### Volume per atom, formation energy and density of crystals that contain copper: calculated values

For 18 crystals that contain copper I computed the volume per atom, formation energy and density with r2SCAN in GPAW 26.7.0. The table gives the results. Only the mean atomic mass is not a calculated quantity here, since it follows from the formula.

```
crystal	structure	volume per atom (Å³)	mean atomic mass (u)	formation energy (eV/atom)	density (g/cm³)
AlCuHg2Se4	I-4	25.4	101	-0.522	6.6
CuPd2Sn	Heusler	15.5	99	-0.389	10.6
Cu3Ag3Sn2	R3m	16.6	94	0.105	9.4
Cu2AgSn	R3m	15.8	88	0.122	9.3
InCu2Ag	F-43m	15.5	87	0.064	9.4
CuAg	R-3m	14.6	86	0.139	9.7
GaCd2CuSe4	I-42m	25.2	84	-0.647	5.6
In4Cu4Se7S	Imm2	24.2	81	-0.568	5.6
Cu3SbSe4	I-42m	22.7	79	-0.235	5.7
Cu3AgSe2	R-3m	17.0	76	-0.050	7.4
Zn2GaCuSe4	I-42m	22.3	72	-0.713	5.4
InCuSeS	I2_12_12_1	22.9	72	-0.606	5.3
CuSe	Cmcm	19.8	71	-0.186	6.0
Cu5Mo	P6_322	12.4	69	0.309	9.2
Cu7Rh	P-6m2	13.2	68	0.226	8.6
CuAgS	Cmcm	18.5	68	-0.184	6.1
CdCu2SnS4	I-42m	21.2	61	-0.548	4.8
LuAl8Cu4	I4/mmm	14.8	50	-0.322	5.6
```

- Broadly, the formation energy falls as the volume per atom rises across the table, though not in every case.
- One exception is AlCuHg2Se4: its volume per atom is larger than that of Zn2GaCuSe4 (25.4 Å³ against 22.3 Å³), yet its formation energy is higher (-0.522 eV/atom against -0.713 eV/atom).
- For CuPd2Sn the volume per atom is 15.5 Å³ and the formation energy -0.389 eV/atom. For Cu2AgSn the volume per atom is similar at 15.8 Å³, but the formation energy is clearly different at 0.122 eV/atom.
- AlCuHg2Se4 has the largest volume per atom in the table (25.4 Å³), and Cu5Mo has the smallest volume per atom (12.4 Å³).
- The 8 crystals that contain selenium have a mean volume per atom of 22.4 Å³, the others one of 15.8 Å³.